For 17 crystals of space group R-3c, band gap, density, volume per atom and lattice parameter c were calculated with AM05 in SIESTA and are given in the table.

| crystal | band gap (eV) | density (g/cm³) | volume per atom (Å³) | c (Å) |
|---|---|---|---|---|
| Y2Se3 | 2.0 | 4.9 | 28.31 | 19.218 |
| In2Se3 | 0.0 | 5.9 | 26.28 | 18.704 |
| Ga2Se3 | 0.0 | 5.7 | 21.96 | 17.724 |
| Pd2RuBi3 | 0.0 | 11.9 | 21.79 | 16.908 |
| La2O3 | 3.8 | 6.2 | 17.36 | 15.565 |
| InBO3 | 2.7 | 5.4 | 10.68 | 15.499 |
| ScBO3 | 4.3 | 3.5 | 9.94 | 15.212 |
| TiBO3 | 0.0 | 3.8 | 9.23 | 14.694 |
| VBO3 | 0.0 | 4.2 | 8.78 | 14.321 |
| LiBiO3 | 0.3 | 7.0 | 12.58 | 14.251 |
| GaBO3 | 3.9 | 4.9 | 8.72 | 14.212 |
| Sc2O3 | 4.2 | 4.0 | 11.58 | 14.129 |
| TaAgO3 | 1.8 | 9.3 | 12.04 | 13.747 |
| AlBO3 | 5.7 | 3.6 | 7.97 | 13.712 |
| AgSbO3 | 0.0 | 7.4 | 12.46 | 13.629 |
| Ga2O3 | 2.4 | 6.3 | 9.92 | 13.486 |
| Al2O3 | 5.9 | 3.9 | 8.63 | 13.010 |

Where the volume per atom was larger, the lattice parameter c was mostly larger too. The comparison of AgSbO3 with TiBO3 ran the other way. With 12.46 Å³ against 9.23 Å³, AgSbO3 had the larger volume per atom, yet its lattice parameter c of 13.629 Å was smaller than the 14.694 Å of TiBO3. Down the group (AlBO3 7.97 Å³, GaBO3 8.72 Å³, InBO3 10.68 Å³), the volume per atom went up step by step. Band gaps calculated with AM05 are usually smaller than measured ones.